# Calculated maximum zone-centre phonon frequency without LO shift, minimum optical phonon frequency and mean nearest-neighbour distance for crystals that contain copper

Each of the 7 crystals that contain copper in this table has its maximum zone-centre phonon frequency without LO shift, minimum optical phonon frequency and mean nearest-neighbour distance given, calculated with PET-MAD-S 1.6 in UPET.

| crystal | max. phonon at Γ, no LO shift (cm⁻¹) | min. optical phonon at Γ (cm⁻¹) | mean nearest-neighbour distance (Å) |
|---|---|---|---|
| CuO (P4_2/mmc) | 544.11 | 170.75 | 1.93 |
| Cu2BrCl (Amm2) | 202.08 | −35.88 | 2.54 |
| V3Cu2TeS6 (P-62m) | 474.50 | −70.31 | 2.33 |
| GaCu6Sn (Pmm2) | 226.52 | 99.45 | 2.58 |
| Sc2CuSn (F-43m) | 210.86 | 86.83 | 2.93 |
| Cu6SeC (P-6m2) | 707.03 | −292.31 | 2.16 |
| ZnCuAu (Imma) | 328.77 | −60.84 | 2.59 |

Crystals with a larger mean nearest-neighbour distance mostly have a lower maximum zone-centre phonon frequency without LO shift. Compare ZnCuAu and Cu2BrCl. The mean nearest-neighbour distance of ZnCuAu is larger, 2.59 Å against 2.54 Å, but its maximum zone-centre phonon frequency without LO shift is higher: 328.77 cm⁻¹ against 202.08 cm⁻¹.

Read a minus sign in the frequency column as an imaginary frequency. That tells us the structure, as set up, is not stable.